### Sheets that contain tellurium: mean nearest-neighbour distance and energy above the bulk

This table holds mean nearest-neighbour distance and energy above the bulk of 10 sheets that contain tellurium. Each value is a rev-vdW-DF2 result from Quantum ESPRESSO.

```json
[
  {"crystal": "PtTe", "form": "single layer", "mean nearest-neighbour distance (Å)": 2.633, "energy above the bulk (J/m²)": 0.703},
  {"crystal": "Pd2TeSe3", "form": "2 layers", "mean nearest-neighbour distance (Å)": 2.485, "energy above the bulk (J/m²)": 0.526},
  {"crystal": "SnBi2Te2Se2", "form": "single layer", "mean nearest-neighbour distance (Å)": 2.967, "energy above the bulk (J/m²)": 0.462},
  {"crystal": "Ge2Sb4Te5Se3", "form": "single layer", "mean nearest-neighbour distance (Å)": 2.867, "energy above the bulk (J/m²)": 0.416},
  {"crystal": "WTeS", "form": "3 layers", "mean nearest-neighbour distance (Å)": 2.537, "energy above the bulk (J/m²)": 0.395},
  {"crystal": "AlCuSb4Te8", "form": "single layer", "mean nearest-neighbour distance (Å)": 2.880, "energy above the bulk (J/m²)": 0.392},
  {"crystal": "HfTe2", "form": "2 layers", "mean nearest-neighbour distance (Å)": 2.882, "energy above the bulk (J/m²)": 0.367},
  {"crystal": "Mo3TeSe5", "form": "2 layers", "mean nearest-neighbour distance (Å)": 2.556, "energy above the bulk (J/m²)": 0.363},
  {"crystal": "HgPbTe2", "form": "3 layers", "mean nearest-neighbour distance (Å)": 2.921, "energy above the bulk (J/m²)": 0.295},
  {"crystal": "Ga5InTe6", "form": "single layer", "mean nearest-neighbour distance (Å)": 2.597, "energy above the bulk (J/m²)": 0.267}
]
```

No clear link between mean nearest-neighbour distance and energy above the bulk appears here. PtTe has the highest energy above the bulk in the table, 0.703 J/m². Ga5InTe6 has the lowest, 0.267 J/m².